Computed band gap and ionisation energy in films that contain tin

For this exercise I calculated the band gap and ionisation energy of 6 films that contain tin with PBEsol, running GPAW with local orbitals, and collected the results in the table below.

<table>
<tr><th>crystal</th><th>crystal structure</th><th>film</th><th>band gap (eV)</th><th>ionisation energy (eV)</th></tr>
<tr><td>SnSiO4(010)</td><td>Pc</td><td>10.7 Å</td><td>2.80</td><td>7.777</td></tr>
<tr><td>SiGeSn(100)</td><td>Imm2</td><td>6.2 Å, H-capped</td><td>1.26</td><td>4.501</td></tr>
<tr><td>Sn2PbO3(010)</td><td>P2_1/m</td><td>5.9 Å</td><td>0.91</td><td>4.429</td></tr>
<tr><td>GeSnN2(010)</td><td>Ima2</td><td>3.8 Å</td><td>0.82</td><td>4.917</td></tr>
<tr><td>GeSn(110)</td><td>zinc blende</td><td>8.7 Å, H-capped</td><td>0.77</td><td>4.348</td></tr>
<tr><td>SnTe(001)</td><td>rock salt</td><td>6.3 Å</td><td>0.51</td><td>3.892</td></tr>
</table>

The ionisation energy ranges from 3.892 eV for SnTe(001) up to 7.777 eV for SnSiO4(010). As a rule, where the ionisation energy is higher, the band gap is larger too. Compare GeSnN2(010) with SiGeSn(100): with ionisation energy values of 4.917 eV and 4.501 eV, the ionisation energy of GeSnN2(010) is higher. Its band gap, however, is smaller, at 0.82 eV against 1.26 eV.